The table lists volume per atom, density, Fermi velocity and density of states near the Fermi level for 9 crystals that contain selenium, calculated with AM05 in Quantum ESPRESSO 7.5.

```
crystal,volume per atom (Å³),density (g/cm³),mean Fermi velocity (×10⁵ m/s),DOS within 0.2 eV of the Fermi level (states/eV per atom)
NiCuTeSe (R3m),17.1,8.003,5.490,0.6
HgPbSeS (P4/mmm),24.5,8.803,6.080,0.3
CdPbSeS (P4/mmm),24.3,7.371,6.653,0.2
ScSe (rock salt),19.7,5.235,6.746,0.6
Hg2TeSe (P4/mmm),25.3,9.975,7.135,0.5
ZnPbSeS (P4/mmm),22.5,7.087,7.178,0.2
LiInSe (P4/mmm),24.9,4.464,7.248,0.3
BiSe (rock salt),27.9,8.567,9.930,0.7
SbSe (rock salt),25.8,6.467,11.476,0.7
```

Where the volume per atom is larger, the Fermi velocity is mostly higher as well. The trend does not hold for HgPbSeS and ScSe. With 24.5 Å³ against 19.7 Å³, the volume per atom of HgPbSeS is larger, while its Fermi velocity, 6.080 ×10⁵ m/s against 6.746 ×10⁵ m/s, is lower. The Fermi velocity decreases at every step down the group: ZnPbSeS 7.178 ×10⁵ m/s, CdPbSeS 6.653 ×10⁵ m/s, HgPbSeS 6.080 ×10⁵ m/s.